For 11 crystals that contain oxygen, the band gap, formation energy and volume per atom were obtained from PBE calculations in GPAW 26.7.0 and are collected in the following table.

| crystal | band gap (eV) | formation energy (eV/atom) | volume per atom (Å³) |
|---|---|---|---|
| Sr4ZrHfTi2O12 (I4/mmm) | 2.4 | -3.184 | 13.32 |
| Ba3ZrTi2O9 (Pmm2) | 2.1 | -3.134 | 14.01 |
| LaLuNb2O8 (I-4) | 4.0 | -3.133 | 13.29 |
| RbSrLaWO6 (F-43m) | 2.5 | -2.590 | 16.11 |
| Ba3W2O8 (R-3m) | 0.0 | -2.395 | 17.87 |
| Sr3PbO (Pm-3m) | 0.0 | -1.448 | 28.27 |
| Na2SeO4 (Fddd) | 3.4 | -1.341 | 14.62 |
| Zn6TeSO4 (Cm) | 0.9 | -1.062 | 15.47 |
| Zn3TeO2 (Cmc2_1) | 0.4 | -0.966 | 16.43 |
| Na2TeO (P31m) | 0.1 | -0.917 | 24.10 |
| InCuO (Cmme) | 0.0 | -0.446 | 18.66 |

Crystals with a larger volume per atom tend to have a smaller band gap. An exception is found for RbSrLaWO6 and Ba3ZrTi2O9. The volume per atom of RbSrLaWO6 is larger (16.11 Å³ against 14.01 Å³), yet its band gap is larger (2.5 eV against 2.1 eV). Measured band gaps are, as a rule, larger than those calculated with PBE.